### Calculated layer spacing, ionisation energy, mean nearest-neighbour distance and electron affinity for sheets that contain iodine

6 sheets that contain iodine. Columns: layer spacing, ionisation energy, mean nearest-neighbour distance and electron affinity. Values calculated with LDA, run in SIESTA.

| crystal | form | layer spacing (Å) | ionisation energy (eV) | mean nearest-neighbour distance (Å) | electron affinity (eV) |
|---|---|---|---|---|---|
| YIO | 3 layers | 8.969 | 6.37 | 2.5772 | 3.1 |
| PbI2 | turned 180°, I over a deeper I | 6.846 | 6.07 | 3.1921 | 3.7 |
| CdI2 | parallel, I over I | 7.500 | 6.31 | 2.9532 | 4.0 |
| ZrIN | 2 layers | 9.158 | 5.76 | 2.3927 | 4.7 |
| MgI2 | 2 layers | 6.708 | 6.44 | 2.9011 | 2.9 |
| HfIN | 2 layers | 10.318 | 5.03 | 2.4155 | 4.3 |

Where the mean nearest-neighbour distance is larger, the layer spacing is mostly smaller. Counterexample: mean nearest-neighbour distance of PbI2 is larger than that of MgI2 (3.1921 Å, 2.9011 Å), yet the layer spacing of PbI2 is larger (6.846 Å, 6.708 Å). PbI2 has the largest mean nearest-neighbour distance in the table, 3.1921 Å. ZrIN has the smallest, 2.3927 Å.